This table covers 7 crystals that contain antimony. The columns give estimated Vickers hardness and effective hole mass, calculated with r2SCAN using VASP 6.6.1.

```json
[
  {"crystal": "AlGaSbAs", "structure": "I2_12_12_1", "estimated Vickers hardness (GPa)": 5.86, "hole mass (mₑ)": 0.221},
  {"crystal": "Al2SbAs", "structure": "P-4m2", "estimated Vickers hardness (GPa)": 5.72, "hole mass (mₑ)": 0.222},
  {"crystal": "Al4Sb3P", "structure": "P-43m", "estimated Vickers hardness (GPa)": 5.37, "hole mass (mₑ)": 0.225},
  {"crystal": "Al3GaSb3As", "structure": "R3m", "estimated Vickers hardness (GPa)": 5.36, "hole mass (mₑ)": 0.193},
  {"crystal": "AlIn3Sb2P2", "structure": "Amm2", "estimated Vickers hardness (GPa)": 4.49, "hole mass (mₑ)": 0.276},
  {"crystal": "AlInSbP", "structure": "P3m1", "estimated Vickers hardness (GPa)": 4.86, "hole mass (mₑ)": 0.211},
  {"crystal": "B3SbAsP", "structure": "Cm", "estimated Vickers hardness (GPa)": 19.19, "hole mass (mₑ)": 0.240}
]
```

No clear pattern links the estimated Vickers hardness to the effective hole mass in this set. The effective hole mass ranges from 0.193 mₑ for Al3GaSb3As to 0.276 mₑ for AlIn3Sb2P2.